Crystals of space group P-43m: transverse speed of sound, estimated Vickers hardness, formation energy and mean nearest-neighbour distance

For 13 crystals of space group P-43m, I calculated transverse speed of sound, estimated Vickers hardness, formation energy and mean nearest-neighbour distance with r2SCAN in the unnamed code, and the table collects them.

| crystal | transverse speed of sound (km/s) | estimated Vickers hardness (GPa) | formation energy (eV/atom) | mean nearest-neighbour distance (Å) |
|---|---|---|---|---|
| In4Sb3P | 2.083 | 4 | -0.241 | 2.697 |
| GaIn3As4 | 2.417 | 5 | -0.392 | 2.544 |
| In4P3N | 2.638 | 5 | -0.198 | 2.356 |
| SiGe4Sn3 | 2.791 | 6 | 0.059 | 2.523 |
| Ga3InAs4 | 2.769 | 6 | -0.420 | 2.488 |
| Sn5C3 | 2.562 | 6 | 0.941 | 2.331 |
| Si4GeSn3 | 3.237 | 7 | 0.141 | 2.506 |
| Si3Ge5 | 3.792 | 9 | 0.011 | 2.410 |
| GaIn3N4 | 3.111 | 10 | -0.192 | 2.044 |
| Ga4PN3 | 4.036 | 13 | -0.394 | 2.034 |
| Ge3C5 | 5.843 | 29 | 0.653 | 1.777 |
| SnC7 | 6.236 | 31 | 1.352 | 1.714 |
| B4PN3 | 9.142 | 42 | -0.594 | 1.665 |

B4PN3 has the highest estimated Vickers hardness here (42 GPa), and In4Sb3P the lowest (4 GPa). In general, a higher transverse speed of sound comes with a higher estimated Vickers hardness in this table. Not every crystal follows the trend. For In4P3N the transverse speed of sound is 2.638 km/s, higher than the 2.562 km/s of Sn5C3, and still its estimated Vickers hardness (5 GPa) is lower than that of Sn5C3 (6 GPa). Mean estimated Vickers hardness: 6 GPa for the 5 crystals that contain indium, 18 GPa for all the others.